## A table of gap between filled and empty levels, maximum atomic spin moment, change in volume per atom and distance to the site's neighbours for point defects in crystals that contain yttrium

Using VASP 6.6.1 with PBE, the gap between filled and empty levels, maximum atomic spin moment, change in volume per atom and distance to the site's neighbours were calculated for 7 point defects in crystals that contain yttrium, and the table below gives the values.

```
crystal,crystal structure,defect,gap between filled and empty levels (eV),max. spin moment of an atom (μB),change in volume (%),mean distance to neighbours (Å)
YScAl4N6,Cm,8.33% C,0.22,0.317,1.1,1.9831
La2YAlO6,R-3,16.7% N,0.21,0.514,1.8,2.0254
La4Y2O9,P3m1,"Hf-doped, cell of 45 atoms",0.19,0.101,0.3,2.0442
YTaO4,C2/m,16.7% Hf,0.10,0.376,1.0,2.0890
LuY2ScO6,R3,"Cd-doped, cell of 40 atoms",0.00,0.092,0.0,2.3636
YHSe,P-6m2,"Bi-doped, cell of 24 atoms",0.00,0.279,3.2,3.0391
YAlO3,R-3c,"Cd-doped, cell of 40 atoms",0.00,0.089,5.1,2.1781
```

Where the gap between filled and empty levels is larger, the distance to the site's neighbours is mostly smaller.